**Crystals of space group P4mm: calculated density of states near the Fermi level, basal-plane Drude plasma energy and lattice parameter a**

Using the unnamed code with r2SCAN, I obtained density of states near the Fermi level, basal-plane Drude plasma energy and lattice parameter a for 9 crystals of space group P4mm. These are listed in the table. Unlike the other values, the mean atomic mass follows from the formula alone.

| crystal | DOS within 0.2 eV of the Fermi level (states/eV per atom) | mean atomic mass (u) | basal-plane Drude plasma energy (eV) | a (Å) |
|---|---|---|---|---|
| HfTaNbRu3 | 0.78 | 125.9 | 4.15 | 3.1293 |
| ZrTaNbRu3 | 0.87 | 111.4 | 4.46 | 3.1226 |
| NbAlRhMo | 0.81 | 79.7 | 4.57 | 3.1790 |
| TiTaNbRu3 | 0.73 | 104.2 | 4.69 | 3.0671 |
| Al3NiIrRu | 0.25 | 72.2 | 4.95 | 2.9811 |
| Al3NiCuIr | 0.21 | 65.9 | 5.08 | 2.9478 |
| NbAlCuRh | 0.59 | 71.6 | 5.46 | 2.8856 |
| TaAl3Ag2 | 0.41 | 79.6 | 5.54 | 2.8079 |
| TiMoGe2 | 0.45 | 72.3 | 6.01 | 3.3924 |

Of all the crystals, TiMoGe2 has the highest basal-plane Drude plasma energy, at 6.01 eV, and HfTaNbRu3 has the lowest, at 4.15 eV. As a rule, the basal-plane Drude plasma energy is lower where the mean atomic mass is higher, though not in every case. TiMoGe2 and Al3NiCuIr are an exception. TiMoGe2 has the higher mean atomic mass (72.3 u against 65.9 u). Yet its basal-plane Drude plasma energy is higher, at 6.01 eV against 5.08 eV. The series TiTaNbRu3 4.69 eV, ZrTaNbRu3 4.46 eV, HfTaNbRu3 4.15 eV shows the basal-plane Drude plasma energy falling at each step down the group.